Crystals of space group P3m1, calculated formation energy, volume per atom and density

For 13 crystals of space group P3m1, VASP 6.6.1 calculations at the PBE level give the formation energy, volume per atom and density shown below. The column of mean atomic mass follows directly from each formula. As a rule, PBE slightly overestimates volumes and so slightly underestimates densities.

```
crystal	mean atomic mass (u)	formation energy (eV/atom)	volume per atom (Å³)	density (g/cm³)
Li3Mg5	17.79	-0.02	21.80	1.4
Al3Ga3SbN5	40.16	-0.63	13.78	4.8
AlGa5P2N4	41.13	-0.33	14.34	4.8
MgZn4CdO6	41.19	-1.55	13.05	5.2
Zn2CdO3	48.53	-1.25	13.82	5.8
Al2Fe6Si3Sn	49.33	-0.26	14.15	5.8
Al8Sb3As2P3	51.49	-0.35	24.83	3.4
ZnSnO2	54.02	-1.14	16.42	5.5
ZrHfTiS6	56.66	-1.13	18.40	5.1
FeCoPd	73.73	0.07	13.03	9.4
AlCuAg2	76.57	-0.04	15.85	8.0
Zn5PbTe5Se	104.26	-0.42	30.93	5.6
In2AgAu6Pd	162.57	-0.08	20.67	13.1
```

A higher mean atomic mass tends to go with a higher density. Compare ZrHfTiS6 with Zn2CdO3. With 56.66 u, ZrHfTiS6 has the higher mean atomic mass (against 48.53 u), yet its density of 5.1 g/cm³ is lower than the 5.8 g/cm³ of Zn2CdO3.

More room per atom makes ZrHfTiS6 the less dense crystal: 18.40 Å³, against 13.82 Å³ for Zn2CdO3. That more than offsets its heavier atoms. The density is highest for In2AgAu6Pd, at 13.1 g/cm³, and lowest for Li3Mg5, at 1.4 g/cm³.